For 13 crystals of space group R3m, the mean nearest-neighbour distance and density were calculated with vdW-DF-cx using SIESTA 5.4.2, and the results are collected in the table below. The mean atomic mass column is taken from the formula rather than from the calculations.

```
crystal,mean atomic mass (u),mean nearest-neighbour distance (Å),density (g/cm³)
Mg5SeS4,32.9,2.488,2.3
Al2CuS4,35.1,2.294,3.1
ScSbO3,42.9,2.037,4.9
Zn5Cd2O7,47.4,1.993,6.1
Mg4SiPb,55.4,2.850,3.8
ZrTiPb2O6,64.9,2.097,8.1
MgZnTeSe,74.1,2.538,4.5
Cd2SeS,84.0,2.551,5.3
ZnHgSeS,94.3,2.430,6.4
CdHgSeS,106.0,2.551,6.6
Ga3SbTe6,109.7,2.876,6.4
BiSbSe3,113.5,2.904,7.1
HgPbS2,118.0,2.641,6.4
```

The mean nearest-neighbour distance ranges from 1.993 Å for Zn5Cd2O7 to 2.904 Å for BiSbSe3. As a rule, though not in every case, the mean atomic mass is higher where the mean nearest-neighbour distance is larger. Compare Mg4SiPb with ZnHgSeS: the former has the larger mean nearest-neighbour distance, at 2.850 Å against 2.430 Å, but its mean atomic mass of 55.4 u is lower than the 94.3 u of ZnHgSeS. Mg4SiPb and Ga3SbTe6 have almost the same mean nearest-neighbour distance (2.850 Å and 2.876 Å) but clearly different values of mean atomic mass (55.4 u and 109.7 u).